### Results for crystals that contain potassium: band gap and volume per atom

Calculations with LDA in VASP 6.6.1 give the band gap and volume per atom listed below for 8 crystals that contain potassium.

```
crystal,structure,band gap (eV),volume per atom (Å³)
K3Sb,Fm-3m,0.96,34.48
KMo3Se3,P6_3/m,0.00,21.51
K2TaNbO6,R3m,1.82,12.42
K2Te,antifluorite,2.15,41.72
K4IBrCl2,P2/m,3.84,31.98
K2HCl,P4/mmm,3.50,25.88
KLiF2,P4/mmm,5.67,14.06
K2TiCl6,Fm-3m,1.87,23.21
```

The band gap ranges from 0.00 eV for KMo3Se3 to 5.67 eV for KLiF2. There is no clear tendency linking the band gap to the volume per atom here.